**Transverse speed of sound, longitudinal speed of sound, Poisson's ratio and Young's modulus of crystals that contain molybdenum**

We take 7 crystals that contain molybdenum and compare their transverse speed of sound, longitudinal speed of sound, Poisson's ratio and Young's modulus, calculated with GFN1-xTB using tblite 0.8.0.

| crystal | structure | transverse speed of sound (km/s) | longitudinal speed of sound (km/s) | Poisson's ratio | Young's modulus (GPa) |
|---|---|---|---|---|---|
| Ti5MoC6 | C2/m | 4.9 | 8.72 | 0.2707 | 348.0 |
| Ti4MoN3 | P6_3/mmc | 3.4 | 6.90 | 0.3364 | 185.9 |
| TaW12Mo | P-1 | 2.9 | 5.26 | 0.2871 | 372.9 |
| Nb2Mo2SeS5 | Pm | 2.8 | 4.72 | 0.2368 | 111.8 |
| Nb2Mo2Se3S3 | Pm | 2.5 | 4.26 | 0.2461 | 99.1 |
| Nb2Mo2Se5S | Pm | 2.4 | 4.07 | 0.2469 | 98.8 |
| Mo6SbSe8 | R-3 | 2.0 | 3.75 | 0.2872 | 75.3 |

The highest Young's modulus belongs to TaW12Mo, at 372.9 GPa, and the lowest Young's modulus to Mo6SbSe8, at 75.3 GPa. A higher transverse speed of sound usually comes with a higher Young's modulus here, with some exceptions. The trend fails for Ti5MoC6 and TaW12Mo. Ti5MoC6 leads in transverse speed of sound, 4.9 km/s to 2.9 km/s, and yet its Young's modulus of 348.0 GPa is lower than the 372.9 GPa of TaW12Mo. The 4 crystals that contain selenium have a mean Young's modulus of 96.2 GPa. For the others it is 302.3 GPa.